## Crystals of three elements: density and volume per atom

For 11 crystals of three elements the calculated density and volume per atom are given below. The calculations used PBEsol+D3(BJ) and were run in SIESTA. The mean atomic masses were worked out from the formulas alone.

```
crystal          structure  density (g/cm³)  volume per atom (Å³)  mean atomic mass (u)
Hg2TeS              P6_3mc            8.024                 29.02                 140.2
Sb2TeSe2               R3m            6.493                 27.06                 105.8
CaMg2Bi2             P-3m1            5.923                 28.41                 101.3
In3SbP2               Imm2            5.260                 27.79                  88.0
HgAl2Se4               I-4            5.607                 24.13                  81.5
Ba2PbO4             I4/mmm            7.415                 17.46                  78.0
Al2HgS4                I-4            4.317                 21.03                  54.7
Mg2TeS              P6_3mc            3.199                 27.03                  52.1
RbCdF3    cubic perovskite            5.024                 16.85                  51.0
AlInP2               P-4m2            3.754                 22.53                  50.9
Si2N2O              Cmc2_1            2.880                 11.55                  20.0
```

- Hg2TeS has the largest volume per atom here, at 29.02 Å³, and Si2N2O the smallest, at 11.55 Å³.
- In most pairs of crystals, the one with the larger volume per atom also has the higher mean atomic mass.
- Compare Mg2TeS and Ba2PbO4: volume per atom 27.03 Å³ and 17.46 Å³, mean atomic mass 52.1 u and 78.0 u. Here the crystal with the larger volume per atom has the lower mean atomic mass, against the trend.
- Although Sb2TeSe2 and Mg2TeS share nearly the same volume per atom (27.06 Å³, 27.03 Å³), they differ clearly in mean atomic mass (105.8 u, 52.1 u).
- Among the 3 crystals that contain tellurium, the mean volume per atom is 27.70 Å³, compared with 21.22 Å³ for the remaining ones.